# Crystals that contain hafnium: longitudinal speed of sound, density, Debye temperature and Young's modulus

All values below are calculated results, not measurements: longitudinal speed of sound, density, Debye temperature and Young's modulus of 12 crystals that contain hafnium, obtained with PET-OMat-S using UPET.

| crystal | longitudinal speed of sound (km/s) | density (g/cm³) | elastic Debye temperature (K) | Young's modulus (GPa) |
|---|---|---|---|---|
| Hf7CN6 (R-3m) | 5.7 | 13.5 | 474.2 | 363 |
| ZrHf5N6 (P2/m) | 5.8 | 12.6 | 477.0 | 343 |
| Hf3ZnGa3Co2 (P-6) | 4.5 | 10.8 | 321.0 | 165 |
| Zr2Hf2CN3 (Cm) | 6.5 | 10.1 | 544.8 | 363 |
| Sc2ZrHf5N2 (Amm2) | 4.4 | 9.8 | 317.3 | 160 |
| Hf5SiN8 (F-43m) | 5.9 | 9.8 | 438.3 | 240 |
| Hf3Ti3N4 (R32) | 6.1 | 9.6 | 491.4 | 292 |
| HfZn2Ga (P4/mmm) | 4.3 | 9.6 | 313.6 | 141 |
| ZrHf2WO8 (P-4m2) | 5.8 | 9.5 | 474.1 | 247 |
| Hf4Te3S5 (Cm) | 3.3 | 6.6 | 210.6 | 59 |
| Hf4TeSe2S5 (Cm) | 3.4 | 6.4 | 225.5 | 64 |
| HfV2O6 (C2) | 2.4 | 3.4 | 186.7 | 19 |

The highest density in the table belongs to Hf7CN6 (13.5 g/cm³), the lowest to HfV2O6 (3.4 g/cm³). There is a positive tendency between density and Young's modulus. Where the density is higher, the Young's modulus is mostly higher too. Compare Hf3ZnGa3Co2 with Hf3Ti3N4: density 10.8 g/cm³ against 9.6 g/cm³, so Hf3ZnGa3Co2 has the higher density. Its Young's modulus, 165 GPa, is still lower than the 292 GPa of Hf3Ti3N4. Mean density: 10.9 g/cm³ for the 6 crystals that contain nitrogen, 7.7 g/cm³ for the remaining ones.